### Maximum atomic spin moment and lattice parameter a for a set of crystals of space group I4/mmm that contain arsenic

For 12 crystals of space group I4/mmm that contain arsenic, the maximum atomic spin moment and lattice parameter a were calculated with VASP 6.6.1 at the PBE level and are given in the table.

| crystal | max. spin moment of an atom (μB) | a (Å) |
|---|---|---|
| BaMnBiAs | 3.74 | 4.44 |
| SrMnBiAs | 3.65 | 4.39 |
| CaMnBiAs | 3.54 | 4.33 |
| LaMnBiAs | 3.21 | 4.32 |
| NdPd2As2 | 3.11 | 4.31 |
| Sr2Mn6As5 | 3.41 | 4.05 |
| Ba2Ti2Co2As4O | 0.54 | 4.04 |
| BaCo2As2 | 0.49 | 3.99 |
| SrCr2As2 | 2.49 | 3.93 |
| Ba2Co4Cu2As5 | 0.00 | 3.92 |
| Ca2Co6As5 | 0.51 | 3.91 |
| Sc2Co3As4 | 0.00 | 3.84 |

For CaMnBiAs 3.54 μB, SrMnBiAs 3.65 μB, BaMnBiAs 3.74 μB, where only one element changes down its group, the maximum atomic spin moment becomes larger at every step. There is a tendency for the maximum atomic spin moment to be larger in crystals whose lattice parameter a is larger. This does not hold for LaMnBiAs and Sr2Mn6As5: LaMnBiAs has the larger lattice parameter a of the two, 4.32 Å compared with 4.05 Å, while its maximum atomic spin moment of 3.21 μB is smaller than the 3.41 μB of Sr2Mn6As5. The lattice parameter a of SrCr2As2 is 3.93 Å and that of Ba2Co4Cu2As5 is 3.92 Å, almost equal. Their maximum atomic spin moments differ clearly, 2.49 μB against 0.00 μB. The 5 crystals that contain cobalt have a mean maximum atomic spin moment of 0.31 μB. For the others, the mean is 3.31 μB.